The table below lists the ionisation energy and mean nearest-neighbour distance of 14 films that contain indium, all calculated with PBEsol in VASP 6.6.1.

| crystal | crystal structure | film | ionisation energy (eV) | mean nearest-neighbour distance (Å) |
|---|---|---|---|---|
| AlInO3(11-20) | R3m | 8.1 Å | 6.56 | 1.89 |
| Al2InPN2(11-20) | P3m1 | 3.5 Å | 5.78 | 1.92 |
| Al2GaInP4(010) | Cm | 9.8 Å | 5.49 | 2.36 |
| KInS2(11-20) | R-3m | 3.9 Å | 5.37 | 2.66 |
| Al2In3SbP4(010) | Cm | 6.2 Å | 5.28 | 2.45 |
| GaInP2(100) | Pmn2_1 | 10.0 Å | 5.25 | 2.39 |
| Ga3In2As5(11-20) | R3m | 4.1 Å | 5.21 | 2.46 |
| AlGaIn3As5(11-20) | R3m | 8.4 Å | 5.04 | 2.51 |
| InBP2(11-20) | R3m | 7.3 Å | 5.01 | 2.08 |
| InAs(110) | zinc blende | 6.6 Å | 4.92 | 2.63 |
| In3Sb2P(11-20) | P3m1 | 6.7 Å | 4.82 | 2.68 |
| GaInSbN(11-20) | P3m1 | 7.8 Å | 4.56 | 2.13 |
| InBSbN(11-20) | P3m1 | 7.2 Å | 4.38 | 1.82 |
| In2BiP(110) | – | 8 Å, Bi at the surface | 3.60 | 2.59 |

Mean nearest-neighbour distance and ionisation energy don't follow each other in any obvious way here. Of all the crystals here, In2BiP(110) has the lowest ionisation energy, 3.60 eV, and AlInO3(11-20) the highest, 6.56 eV.